Crystals of three elements and their calculated density and volume per atom

PBE calculations with GPAW 26.7.0 were performed for 11 crystals of three elements, and the resulting density and volume per atom are given in the table. The values of the mean atomic mass are derived from the composition alone and are not results of the calculations.

| crystal | structure | mean atomic mass (u) | density (g/cm³) | volume per atom (Å³) |
|---|---|---|---|---|
| Ca5As3H | P6_3/mcm | 47.35 | 3.394 | 23.2 |
| LiFeP | P4/nmm | 31.25 | 3.859 | 13.4 |
| KHgBr3 | R-3c | 95.88 | 4.678 | 34.0 |
| Ti3PdSi4 | Pc | 45.30 | 4.986 | 15.1 |
| Ga3In2As5 | Imm2 | 81.34 | 5.184 | 26.1 |
| SiGeO4 | P2/c | 27.45 | 5.215 | 8.7 |
| SnPbTe2 | P4/mmm | 145.28 | 7.100 | 34.0 |
| LiBiO2 | I4_1/amd | 61.98 | 7.396 | 13.9 |
| Ta2NbTe6 | Cm | 135.60 | 8.219 | 27.4 |
| NiPdGe2 | P2_1/m | 77.59 | 8.498 | 15.2 |
| TiTa3Ru4 | Cmmm | 124.37 | 13.223 | 15.6 |

In most cases, the volume per atom is larger where the mean atomic mass is higher. This tendency is not followed by NiPdGe2 and Ca5As3H. Although the mean atomic mass of NiPdGe2 is higher (77.59 u against 47.35 u), its volume per atom of 15.2 Å³ is smaller than the 23.2 Å³ of Ca5As3H.